Comparing point defects in crystals that contain zinc by outward shift of the neighbours and maximum shift of a host atom

Here are 9 point defects in crystals that contain zinc with their outward shift of the neighbours and maximum shift of a host atom. Every value comes from a PBE calculation run in GPAW.

| crystal | crystal structure | defect | mean outward shift of neighbours (Å) | max. shift of a host atom (Å) |
|---|---|---|---|---|
| MgZn2O3 | P6_3mc | Zn vacancy (site 1 of 2), cell of 35 atoms | 0.3 | 0.391 |
| ZnIn2S4 | – | Zn vacancy, sheet, cell of 27 atoms | 0.1 | 0.303 |
| Zn4SiSnO8 | F-43m | Zn vacancy, cell of 27 atoms | 0.1 | 0.182 |
| ZnAlInS4 | R3m | In-on-Zn antisite, cell of 28 atoms | 0.1 | 0.210 |
| Zn2HgS3 | P6_3mc | Zn vacancy (site 2 of 2), cell of 35 atoms | 0.0 | 0.215 |
| Y2ZnRh | P4/mmm | Rh-on-Zn antisite, cell of 32 atoms | −0.1 | 0.062 |
| HfZn2 | cubic Laves | Zn vacancy, cell of 23 atoms | −0.1 | 0.082 |
| ZnS | P6_3mc | S vacancy (site 1 of 3), cell of 35 atoms | −0.2 | 0.757 |
| Zn2CdSe3 | P3m1 | Cd vacancy, cell of 23 atoms | −0.2 | 0.245 |

No crystal in the table exceeds the maximum shift of a host atom of the S vacancy in ZnS, at 0.757 Å, and none falls below that of the Rh-on-Zn antisite in Y2ZnRh, at 0.062 Å. In this set, the maximum shift of a host atom does not follow the outward shift of the neighbours in any obvious way.